The table below lists the surface energy and mean nearest-neighbour distance of 10 films that contain sulfur, which I calculated with PET-OMat-S in UPET 0.3.1.

| crystal | crystal structure | film | surface energy (J/m²) | mean nearest-neighbour distance (Å) |
|---|---|---|---|---|
| PtS(101) | P4_2/mmc | 9.0 Å | 0.807 | 2.2909 |
| ZnS(10-10) | P6_3mc | 7.6 Å | 0.726 | 2.2386 |
| In2CS(11-20) | R3m | 11.5 Å | 0.693 | 2.2707 |
| CuAgS2(010) | P2_1/c | 7.0 Å | 0.413 | 2.2656 |
| GaCuS2(110) | I-42d | 9.4 Å | 0.409 | 2.2634 |
| ZnCdHgS3(010) | Cm | 6.1 Å | 0.316 | 2.3863 |
| Na2S(001) | Pnma | 4.2 Å | 0.287 | 2.6552 |
| ZnCdSeS(11-20) | P3m1 | 4.0 Å | 0.236 | 2.3656 |
| CdSbS2Cl(001) | Pnma | 12.8 Å | 0.212 | 2.5138 |
| Cd4Te2SeS(11-20) | R3m | 4.4 Å | 0.160 | 2.6377 |

The surface energy ranged from 0.160 J/m² for Cd4Te2SeS(11-20) up to 0.807 J/m² for PtS(101). Crystals with a higher surface energy mostly had a smaller mean nearest-neighbour distance. This did not hold for PtS(101) compared with GaCuS2(110). With a higher surface energy of 0.807 J/m² against 0.409 J/m², PtS(101) still had a larger mean nearest-neighbour distance, 2.2909 Å against 2.2634 Å. Another exception was Na2S(001). Its surface energy of 0.287 J/m² was higher than the 0.212 J/m² of CdSbS2Cl(001), but its mean nearest-neighbour distance, 2.6552 Å, was larger than the 2.5138 Å of CdSbS2Cl(001). The 4 crystals that contain cadmium had a mean surface energy of 0.231 J/m², against 0.556 J/m² for the rest.